# Films with (100) faces: electron affinity, ionisation energy and band gap

We calculated the electron affinity, ionisation energy and band gap of 16 films with (100) faces. The method was HISS, and the program was the unnamed code. All calculations start from structures that HSE06 had already relaxed.

```
crystal,crystal structure,film,electron affinity (eV),ionisation energy (eV),band gap (eV)
Cd2SiSnP4(100),I-4,14.4 Å,3.75,5.5,1.80
Mg2ZnCdSe4(100),I-42m,14.8 Å,5.15,7.0,1.82
CdHg2Se2S(100),Cmc2_1,12.8 Å,4.61,6.5,1.86
Pb7Se2S5(100),C2/m,8.2 Å,3.42,5.3,1.88
AlAgHg2S4(100),I-42m,14.4 Å,4.93,7.4,2.47
ZnP2(100),Pna2_1,13.8 Å,3.16,5.6,2.47
Cd3Hg2SeS4(100),I-4m2,4.2 Å,3.67,6.3,2.62
Ag3AsS4(100),Pmn2_1,15.5 Å,4.07,6.8,2.69
InAg2BS4(100),I-4,11.1 Å,3.27,6.0,2.70
SrS3(100),Aea2,6.7 Å,2.92,5.7,2.75
BeAg2SnS4(100),I-4,8.4 Å,3.34,6.1,2.75
Ba2HfSe4(100),I4/mmm,5.1 Å,2.71,5.5,2.78
BaY2NiO5(100),Immm,5.6 Å,1.57,5.2,3.66
TaZn2N3(100),Cmc2_1,4.9 Å,2.72,6.4,3.67
Zn2GaNO2(100),Cmc2_1,9.6 Å,3.05,6.7,3.69
Ga2O3(100),Pbcn,11.0 Å,3.07,8.1,5.06
```

The band gap of Ga2O3(100) is the largest in this set, at 5.06 eV. At the other end, Cd2SiSnP4(100) has a band gap of 1.80 eV. Band gap and electron affinity tend to move in opposite directions. Where the band gap is larger, the electron affinity is usually smaller. The trend does not hold for Ga2O3(100) and Ba2HfSe4(100). Ga2O3(100) has a larger band gap than Ba2HfSe4(100) (5.06 eV and 2.78 eV). Its electron affinity of 3.07 eV is still larger than the 2.71 eV of Ba2HfSe4(100). Averaged over the 3 crystals that contain oxygen, the band gap is 4.14 eV. Averaged over the rest, it is 2.48 eV.